### Comparing films that contain titanium by maximum atomic spin moment and work function

Using PBEsol in Quantum ESPRESSO, we calculated the maximum atomic spin moment and work function of 12 films that contain titanium, and the results are collected in the table below.

```json
[
  {"crystal": "TiAu2(001)", "crystal structure": "I4/mmm", "film": "16.9 Å", "max. spin moment of an atom (μB)": 0.295, "work function (eV)": 5.2},
  {"crystal": "Ti4AlSi3(001)", "crystal structure": "–", "film": "10 Å, Al at the surface", "max. spin moment of an atom (μB)": 0.454, "work function (eV)": 4.3},
  {"crystal": "Ti4V2Ni3(111)", "crystal structure": "–", "film": "10 Å, V at the surface", "max. spin moment of an atom (μB)": 1.719, "work function (eV)": 3.9},
  {"crystal": "TiV2N3(11-20)", "crystal structure": "–", "film": "8 Å, Ti at the surface", "max. spin moment of an atom (μB)": 0.283, "work function (eV)": 3.8},
  {"crystal": "Ti2TaVSi4(010)", "crystal structure": "–", "film": "10 Å, V at the surface", "max. spin moment of an atom (μB)": 1.509, "work function (eV)": 4.3},
  {"crystal": "Ti2V2CN(100)", "crystal structure": "C2/m", "film": "10.2 Å", "max. spin moment of an atom (μB)": 0.719, "work function (eV)": 3.6},
  {"crystal": "TiCo3(111)", "crystal structure": "Cu3Au type", "film": "8.2 Å", "max. spin moment of an atom (μB)": 1.349, "work function (eV)": 4.9},
  {"crystal": "Ti2GaCo3(110)", "crystal structure": "–", "film": "12 Å, Ga at the surface", "max. spin moment of an atom (μB)": 0.347, "work function (eV)": 4.9},
  {"crystal": "TiCo2Sn(110)", "crystal structure": "Heusler", "film": "4.2 Å", "max. spin moment of an atom (μB)": 0.003, "work function (eV)": 4.2},
  {"crystal": "Ti9Ga2In(0001)", "crystal structure": "–", "film": "7 Å, Ga at the surface", "max. spin moment of an atom (μB)": 0.712, "work function (eV)": 4.3},
  {"crystal": "TiCrO4(100)", "crystal structure": "Cmmm", "film": "9.6 Å", "max. spin moment of an atom (μB)": 1.716, "work function (eV)": 6.3},
  {"crystal": "Ti2CoO3(11-20)", "crystal structure": "–", "film": "8 Å, Co at the surface", "max. spin moment of an atom (μB)": 1.441, "work function (eV)": 4.4}
]
```

As far as this table goes, the maximum atomic spin moment and the work function seem to be unrelated. Ti4V2Ni3(111) (1.719 μB) and TiCrO4(100) (1.716 μB) are a near match in maximum atomic spin moment. In work function, however, they stand well apart, at 3.9 eV and 6.3 eV. For maximum atomic spin moment, Ti4V2Ni3(111) sits at the upper end of the table with 1.719 μB and TiCo2Sn(110) at the lower end with 0.003 μB.